This entry collects maximum atomic spin moment and gap between filled and empty levels for 11 point defects in crystals that contain nitrogen. None of the values is measured: I calculated all of them in GPAW 26.7.0 with PBE0@PBE. The structures used here had been relaxed beforehand with r2SCAN, not with the method of the calculations themselves.

| crystal | crystal structure | defect | max. spin moment of an atom (μB) | gap between filled and empty levels (eV) |
|---|---|---|---|---|
| LiH2N | I-4 | H vacancy (site 2 of 2), cell of 31 atoms | 0.29 | 3.441 |
| H4NF | P6_3mc | C-doped, cell of 36 atoms | 0.26 | 4.508 |
| SiGe5N8 | Pm | C-doped, cell of 28 atoms | 0.24 | 2.599 |
| Si5GeN8 | Pm | C-doped, cell of 28 atoms | 0.23 | 2.724 |
| ZnH8Br2N4 | C2/m | Si-doped, cell of 30 atoms | 0.21 | 2.222 |
| LiNO3 | R-3c | F-doped, cell of 30 atoms | 0.20 | 3.856 |
| Si3Ge3N8 | R3 | N vacancy (next to 1 Ge and 2 Si), cell of 27 atoms | 0.20 | 1.729 |
| Ca2BrN | R-3m | Ca vacancy, cell of 27 atoms | 0.19 | 1.602 |
| BN | wurtzite | B interstitial, cell of 49 atoms | 0.15 | 2.505 |
| SrMg2N2 | P4mm | N interstitial, cell of 31 atoms | 0.15 | 1.951 |
| AlBN2 | P3m1 | Si-doped, cell of 36 atoms | 0.12 | 2.197 |

The largest maximum atomic spin moment in the table belongs to the H vacancy in LiH2N (0.29 μB), the smallest to Si-doped AlBN2 (0.12 μB). Where one crystal has a larger gap between filled and empty levels than another, its maximum atomic spin moment is usually larger too. F-doped LiNO3 has a larger gap between filled and empty levels than C-doped SiGe5N8 (3.856 eV against 2.599 eV), yet its maximum atomic spin moment is smaller: 0.20 μB against 0.24 μB. Likewise, the B interstitial in BN runs against the tendency when set beside the N vacancy in Si3Ge3N8: its gap between filled and empty levels is larger (2.505 eV against 1.729 eV), while its maximum atomic spin moment is smaller (0.15 μB against 0.20 μB).